A survey of volume per atom and formation energy in crystals of space group Cmmm

Listed below are 10 crystals of space group Cmmm together with their volume per atom and formation energy, as calculated with PET-OMat-S in UPET 0.3.1. The mean atomic mass is included for reference. It comes from the formula, not from the calculations.

```
crystal,mean atomic mass (u),volume per atom (Å³),formation energy (eV/atom)
NbAsSe4,80.62,25.342,-0.23
Al4Sb3As,68.52,21.443,0.19
HfNb,135.70,20.020,0.12
TiAl2,33.94,15.931,-0.44
Al3Pt,69.01,15.487,-0.48
Al4RuMo,50.82,14.767,-0.35
CuRh,83.23,13.372,0.15
CdOs4PbB4,112.38,12.979,0.29
MnNi9Pt2,81.11,11.850,-0.08
MnNi5,58.07,11.105,-0.07
```

No clear connection between the formation energy and the volume per atom emerges from these data. Of the crystals in the table, NbAsSe4 has the largest volume per atom, at 25.342 Å³, and MnNi5 the smallest, at 11.105 Å³.